**Crystals of two elements and their computed elastic constant C11, Debye temperature and formation energy**

Using the unnamed code with LDA, the elastic constant C11, Debye temperature and formation energy were calculated for 13 crystals of two elements, and the table below presents them side by side.

| crystal | C11 (GPa) | elastic Debye temperature (K) | formation energy (eV/atom) |
|---|---|---|---|
| ThPt3 (Cu3Au type) | 293.68 | 220.4 | -1.07 |
| ScN (rock salt) | 466.00 | 927.8 | -2.30 |
| InAs (wurtzite) | 99.52 | 240.6 | -0.19 |
| TiNi5 (F-43m) | 368.37 | 542.0 | -0.26 |
| WGe2 (I4/mmm) | 357.32 | 468.0 | -0.03 |
| RuO2 (Pa-3) | 539.37 | 732.4 | -1.36 |
| FeCo (CsCl type) | 319.82 | 510.9 | 0.02 |
| IrO2 (Pa-3) | 531.01 | 551.4 | -1.10 |
| PbS (rock salt) | 162.47 | 236.1 | -0.62 |
| LiPd7 (Fm-3m) | 250.79 | 330.1 | -0.17 |
| GeSe (rock salt) | 198.31 | 352.2 | -0.24 |
| LiPt7 (Fm-3m) | 372.81 | 309.4 | -0.26 |
| Zn2Ge (antifluorite) | 92.20 | 196.3 | 0.10 |

The Debye temperature ranges from 196.3 K for Zn2Ge up to 927.8 K for ScN, so these two crystals mark the lowest and the highest Debye temperature in the table. A general trend links the two properties, in that a higher Debye temperature usually comes with a higher elastic constant C11. Compare FeCo with LiPt7: FeCo has the higher Debye temperature, 510.9 K against 309.4 K, while its elastic constant C11 of 319.82 GPa is lower than the 372.81 GPa of LiPt7.